The mean nearest-neighbour distance, elastic constant C33, elastic constant C44 and maximum zone-centre phonon frequency without LO shift of elemental crystals

The table below lists the mean nearest-neighbour distance, elastic constant C33, elastic constant C44 and maximum zone-centre phonon frequency without LO shift of 14 elemental crystals, all calculated with PET-OMat-S in UPET.

```
crystal,structure,mean nearest-neighbour distance (Å),C33 (GPa),C44 (GPa),"max. phonon at Γ, no LO shift (cm⁻¹)"
Pd,hcp,2.7753,250.69,26.8,204.8
Co,hcp,2.4684,320.56,80.3,264.2
Cu,hcp,2.5509,245.40,41.0,244.5
Sc,hcp,3.2095,89.85,26.4,226.0
Re,hcp,2.7550,550.07,140.9,110.4
Ag,hcp,2.9307,138.56,22.3,158.2
Ni,hcp,2.4762,361.29,56.0,291.8
Sb,R-3m,2.9502,41.53,23.4,148.8
Ti,P6/mmm,2.7064,259.45,49.1,211.1
Pt,hcp,2.7927,328.98,25.5,179.4
Os,hcp,2.6978,792.62,233.6,205.6
Hf,P6/mmm,2.9527,217.44,41.0,105.2
Fe,hcp,2.4069,398.93,107.8,293.6
Tl,hcp,3.4838,36.60,2.3,72.2
```

As a rule, though not a strict one, the elastic constant C33 increases along with the elastic constant C44. Compare Cu and Pt. Cu has the higher elastic constant C44, 41.0 GPa against 25.5 GPa, yet the elastic constant C33 of Cu, at 245.40 GPa, is lower than the 328.98 GPa of Pt.